## Poisson's ratio, formation energy and longitudinal speed of sound of crystals that contain tantalum

For 11 crystals that contain tantalum, we calculated Poisson's ratio, formation energy and longitudinal speed of sound with PET-OMat-S in UPET. The results are in the table.

| crystal | Poisson's ratio | formation energy (eV/atom) | longitudinal speed of sound (km/s) |
|---|---|---|---|
| TaNb3P4 (Cc) | 0.256 | -0.968 | 6.680 |
| Zr3TaC4 (R-3m) | 0.208 | -0.878 | 7.504 |
| TaNbAsP (Cm) | 0.266 | -0.764 | 5.803 |
| TiTa2C2 (R-3m) | 0.260 | -0.759 | 6.008 |
| TaWMoP3 (Amm2) | 0.242 | -0.658 | 6.130 |
| TaAl2Ru3 (P4/mmm) | 0.274 | -0.656 | 5.916 |
| HfTaVC2 (R3m) | 0.249 | -0.591 | 5.858 |
| TaReMoP3 (Amm2) | 0.260 | -0.591 | 5.968 |
| TaVC (P3m1) | 0.315 | -0.522 | 5.653 |
| HfTaC2 (P-4m2) | 0.354 | -0.273 | 5.019 |
| TaW2Mo (F-43m) | 0.321 | -0.107 | 4.963 |

The formation energy is highest for TaW2Mo, with -0.107 eV/atom, and lowest for TaNb3P4, with -0.968 eV/atom. Where the longitudinal speed of sound is higher, the formation energy is usually lower. Compare TaReMoP3 and TaNbAsP. TaReMoP3 has a higher longitudinal speed of sound (5.968 km/s, against 5.803 km/s for TaNbAsP), but a higher formation energy (-0.591 eV/atom, against -0.764 eV/atom). Of the crystals, 3 contain molybdenum. Their mean formation energy is -0.452 eV/atom, against -0.676 eV/atom for the others.